# Crystals of three elements: calculated minimum direct gaps

For 16 crystals of three elements, the minimum direct gaps were computed with PBE+D3(BJ). The program used was ABINIT. The table summarises the results. It should be mentioned that the crystal structures were taken from an earlier relaxation with PBEsol. Only the mean atomic mass is not a calculated quantity here, as it follows from the formula.

| crystal | structure | minimum direct gap (eV) | mean atomic mass (u) |
|---|---|---|---|
| Li5BiO | F-43m | 0.167 | 37.1 |
| AlInP2 | R3m | 1.627 | 50.9 |
| Si5GeN8 | Pm | 4.250 | 23.2 |
| MgCd5Se6 | P3m1 | 0.854 | 88.3 |
| Cd2HgS3 | P3m1 | 0.439 | 86.9 |
| Ga3AlN4 | P3m1 | 2.385 | 36.5 |
| AlInO3 | R3c | 2.507 | 38.0 |
| NaBiSe2 | R-3m | 1.301 | 97.5 |
| Li8PbO6 | R-3 | 2.698 | 23.9 |
| Li2Sn2O5 | Ccc2 | 2.041 | 36.8 |
| GaInP2 | R3m | 0.735 | 61.6 |
| MgZnO2 | R-3m | 2.971 | 30.4 |
| Cd3SeS2 | I-4m2 | 0.887 | 80.1 |
| GeSiC2 | R3m | 2.743 | 31.2 |
| Mg3SeS2 | I-4m2 | 3.017 | 36.0 |
| LiBiSe2 | R-3m | 0.985 | 93.5 |

The table suggests an inverse connection between mean atomic mass and minimum direct gap. Crystals with a higher mean atomic mass usually show a smaller minimum direct gap. The tendency does not hold for every pair. Compare NaBiSe2 and Li5BiO: NaBiSe2 has the higher mean atomic mass (97.5 u against 37.1 u), while its minimum direct gap is larger (1.301 eV against 0.167 eV).

Among these crystals, the minimum direct gap is largest for Si5GeN8 and smallest for Li5BiO, with values of 4.250 eV and 0.167 eV respectively. Of the crystals in the table, 3 contain cadmium. Their mean minimum direct gap is 0.727 eV, whereas the remaining crystals have a mean of 2.110 eV.